The table below lists the substitution energy, change in volume per atom and distance to the site's neighbours of 7 aluminium-doped crystals that contain germanium, all calculated with PBEsol in the unnamed code.

```
crystal      crystal structure                      defect  substitution energy (eV)  change in volume (%)  mean distance to neighbours (Å)
ZrTiSi2Ge2                  C2  Al-doped, cell of 36 atoms                      0.41                   0.5                            2.945
Si3Ge4C3                   R3m  Al-doped, cell of 30 atoms                     -1.01                   0.1                            2.067
Ti8Si7Ge                  Pmmm  Al-doped, cell of 32 atoms                      0.28                   0.3                            2.737
Mo3Si5Ge                  Fmm2  Al-doped, cell of 27 atoms                      0.29                   0.6                            2.649
Pt2SiGe                     Pm  Al-doped, cell of 32 atoms                     -1.21                  -0.4                            2.655
VMo4Si2Ge               I4/mcm  Al-doped, cell of 32 atoms                     -0.17                   0.0                            2.600
PdPt3Si2Ge2                 Pm  Al-doped, cell of 32 atoms                     -0.66                   0.1                            2.646
```

At the top end of the substitution energy range sits Al-doped ZrTiSi2Ge2 with 0.41 eV, and at the bottom end sits Al-doped Pt2SiGe with -1.21 eV. There is a general tendency for the substitution energy to be higher in crystals whose change in volume per atom is larger. Exceptions exist. For Al-doped Si3Ge4C3, the change in volume per atom is 0.1 % and the substitution energy -1.01 eV, for Al-doped VMo4Si2Ge they are 0.0 % and -0.17 eV, so the change in volume per atom of Al-doped Si3Ge4C3 is larger while its substitution energy is lower. Defects are treated as neutral, with energies taken relative to the pure elements as the source and sink of atoms.